Maximum zone-centre phonon frequency without LO shift, minimum optical phonon frequency and volume per atom of crystals that contain nickel

Listed are 11 crystals that contain nickel with their maximum zone-centre phonon frequency without LO shift, minimum optical phonon frequency and volume per atom, as calculated with PBEsol in CP2K 2026.2. The mean atomic mass column follows directly from each formula and was not calculated.

| crystal | structure | max. phonon at Γ, no LO shift (cm⁻¹) | min. optical phonon at Γ (cm⁻¹) | volume per atom (Å³) | mean atomic mass (u) |
|---|---|---|---|---|---|
| Ni2AuSn | Heusler | 195.2 | 134.9 | 14.563 | 108.3 |
| TiNiSi | half-Heusler | 348.0 | 307.0 | 14.022 | 44.9 |
| HfNiSn | half-Heusler | 227.7 | 169.8 | 18.764 | 118.6 |
| Ni2Pd2Si3Ge | Pm | 410.0 | 103.0 | 13.754 | 60.9 |
| TiNi2Ge | Pmmn | 303.7 | 96.3 | 12.402 | 59.5 |
| NiPdGe2 | Pmn2_1 | 269.3 | 85.1 | 14.925 | 77.6 |
| Al4Ni3Rh | P4/mmm | 404.6 | 125.2 | 12.216 | 48.4 |
| CoNiSi4 | P4/mmm | 434.5 | 174.3 | 12.740 | 38.3 |
| TiNi3 | Cu3Au type | 283.1 | 205.5 | 11.246 | 56.0 |
| NbNi2Ge | Pmmn | 292.3 | 78.8 | 13.262 | 70.7 |
| NiIrSi4 | P4/mmm | 429.3 | 125.2 | 14.220 | 60.5 |

A higher mean atomic mass generally goes with a larger volume per atom in this set. One exception is TiNi2Ge compared with TiNiSi: its mean atomic mass is higher (59.5 u against 44.9 u), but its volume per atom is smaller (12.402 Å³ against 14.022 Å³). The volume per atom is largest for HfNiSn, at 18.764 Å³, and smallest for TiNi3, at 11.246 Å³.